This table gives lattice parameter c and elastic constant C44 for 9 crystals with the wurtzite structure. The values are not measured. They were calculated with Stillinger-Weber, using LAMMPS.

<table>
<tr><th>crystal</th><th>c (Å)</th><th>C44 (GPa)</th></tr>
<tr><td>GaN</td><td>5.21</td><td>97.13</td></tr>
<tr><td>ZnS</td><td>6.24</td><td>20.45</td></tr>
<tr><td>ZnSe</td><td>6.55</td><td>25.08</td></tr>
<tr><td>CdS</td><td>6.74</td><td>39.02</td></tr>
<tr><td>HgS</td><td>6.76</td><td>21.88</td></tr>
<tr><td>CdSe</td><td>6.99</td><td>28.93</td></tr>
<tr><td>HgSe</td><td>7.03</td><td>17.02</td></tr>
<tr><td>ZnTe</td><td>7.04</td><td>18.49</td></tr>
<tr><td>HgTe</td><td>7.46</td><td>13.02</td></tr>
</table>

The highest elastic constant C44 in the table belongs to GaN (97.13 GPa), and the lowest to HgTe (13.02 GPa). In general, the elastic constant C44 is lower where the lattice parameter c is larger, although there are exceptions.

The tendency does not hold for CdSe and ZnS. For CdSe, the lattice parameter c is 6.99 Å and the elastic constant C44 is 28.93 GPa. For ZnS, they are 6.24 Å and 20.45 GPa. So CdSe has the larger lattice parameter c but the higher elastic constant C44. The series ZnS 20.45 GPa, ZnSe 25.08 GPa, ZnTe 18.49 GPa differs in one element only, which moves down a group of the periodic table. Along the series the elastic constant C44 goes up at some steps and down at others.